## Table of degree of spin polarisation near the Fermi level and net spin moment per atom for crystals that contain titanium

Calculated degree of spin polarisation near the Fermi level and net spin moment per atom are given for 11 crystals that contain titanium. The calculations used PBEsol and were run in Quantum ESPRESSO. Mean atomic masses follow from the formula of each crystal and are not results of the calculations. These calculations do not establish whether all of these crystals can be made. Some exist only on paper.

| crystal | structure | degree of spin polarisation (%) | mean atomic mass (u) | net moment per atom (μB) |
|---|---|---|---|---|
| ScTi2FeO6 | R3 | 100 | 29.25 | 0.300 |
| TiNbCo4 | F-43m | 7 | 62.75 | 0.203 |
| Ti2MnCoO6 | R3 | 97 | 30.56 | 0.200 |
| CaTi3O6 | P4/mmm | 73 | 27.97 | 0.186 |
| TiAlCo2 | P4/mmm | 18 | 48.18 | 0.153 |
| SrLaTiFeO6 | F-43m | 100 | 42.62 | 0.100 |
| TiRu2BiO6 | R3 | 61 | 55.50 | 0.098 |
| TiCu4Mo | F-43m | 3 | 66.33 | 0.080 |
| La2TiGaO6 | P4/mmm | 39 | 49.14 | 0.057 |
| HfTiNbVN4 | P2/m | 2 | 53.28 | 0.046 |
| TiTaCN | P-6m2 | 1 | 63.71 | 0.036 |

Crystals with a higher degree of spin polarisation near the Fermi level tend to have a larger net spin moment per atom as well, though not in every case. The tendency does not hold for SrLaTiFeO6 compared with TiNbCo4. With a higher degree of spin polarisation near the Fermi level (100 %, against 7 % for TiNbCo4), SrLaTiFeO6 has a smaller net spin moment per atom, 0.100 μB against 0.203 μB. At the upper end of the net spin moment per atom range is ScTi2FeO6 with 0.300 μB. At the lower end is TiTaCN with 0.036 μB. Splitting the table by whether the crystals contain cobalt gives mean net spin moments per atom of 0.185 μB for those 3 crystals and 0.113 μB for the others.